## Bulk modulus, transverse speed of sound, shear modulus and band gap of crystals of space group Imma

Listed below are 10 crystals of space group Imma together with their bulk modulus, transverse speed of sound, shear modulus and band gap. The values come from r2SCAN calculations performed in the unnamed plane-wave code.

```json
[
  {"crystal": "Ca3SiSe", "bulk modulus (GPa)": 35.3, "transverse speed of sound (km/s)": 2.375, "shear modulus (GPa)": 13.77, "band gap (eV)": 0.7},
  {"crystal": "Ca3SiS", "bulk modulus (GPa)": 41.0, "transverse speed of sound (km/s)": 2.917, "shear modulus (GPa)": 17.97, "band gap (eV)": 0.9},
  {"crystal": "Ca3GeS", "bulk modulus (GPa)": 40.7, "transverse speed of sound (km/s)": 2.624, "shear modulus (GPa)": 18.09, "band gap (eV)": 0.9},
  {"crystal": "SnSeS", "bulk modulus (GPa)": 41.0, "transverse speed of sound (km/s)": 2.303, "shear modulus (GPa)": 26.49, "band gap (eV)": 0.7},
  {"crystal": "Mg2SnO4", "bulk modulus (GPa)": 146.5, "transverse speed of sound (km/s)": 3.969, "shear modulus (GPa)": 74.90, "band gap (eV)": 3.5},
  {"crystal": "ZnAlInO4", "bulk modulus (GPa)": 174.8, "transverse speed of sound (km/s)": 3.787, "shear modulus (GPa)": 83.42, "band gap (eV)": 2.8},
  {"crystal": "ScZnAlO4", "bulk modulus (GPa)": 180.9, "transverse speed of sound (km/s)": 4.495, "shear modulus (GPa)": 90.74, "band gap (eV)": 4.0},
  {"crystal": "La2ZrHfO7", "bulk modulus (GPa)": 172.6, "transverse speed of sound (km/s)": 3.632, "shear modulus (GPa)": 91.89, "band gap (eV)": 4.6},
  {"crystal": "ZnAlGaO4", "bulk modulus (GPa)": 204.6, "transverse speed of sound (km/s)": 4.246, "shear modulus (GPa)": 97.99, "band gap (eV)": 3.9},
  {"crystal": "MgGa2O4", "bulk modulus (GPa)": 196.6, "transverse speed of sound (km/s)": 4.351, "shear modulus (GPa)": 101.35, "band gap (eV)": 3.4}
]
```

There is a general tendency for the band gap to increase along with the transverse speed of sound, with some departures from it. One departure concerns MgGa2O4 and La2ZrHfO7. The transverse speed of sound is 4.351 km/s for MgGa2O4 and 3.632 km/s for La2ZrHfO7, while the band gap is 3.4 eV and 4.6 eV respectively, so the band gap of MgGa2O4 is smaller despite the higher transverse speed of sound. Averaged over the 6 crystals that contain oxygen, the band gap is 3.7 eV. The remaining crystals average 0.8 eV.